Calculated lattice parameter c and mean nearest-neighbour distance for crystals of space group C222 that contain nitrogen

Using UPET 0.3.1 with PET-OMat-S, lattice parameter c and mean nearest-neighbour distance were calculated for 7 crystals of space group C222 that contain nitrogen. The table gives the results.

```
crystal    c (Å)  mean nearest-neighbour distance (Å)
Y2Sc5InN8   6.59                                 2.27
Ga6P5N      5.35                                 2.24
Hf8C5N      6.53                                 2.27
Ga2InN3     4.73                                 2.01
Y2Sc5GaN8   6.53                                 2.26
TiVW2N2     5.94                                 2.05
Al2GaN3     4.45                                 1.92
```

Crystals with a larger lattice parameter c mostly have a larger mean nearest-neighbour distance as well, though not in every case. Not every pair fits. TiVW2N2 has 5.94 Å for the lattice parameter c and Ga6P5N has 5.35 Å, but the mean nearest-neighbour distance of TiVW2N2 (2.05 Å) is smaller than that of Ga6P5N (2.24 Å).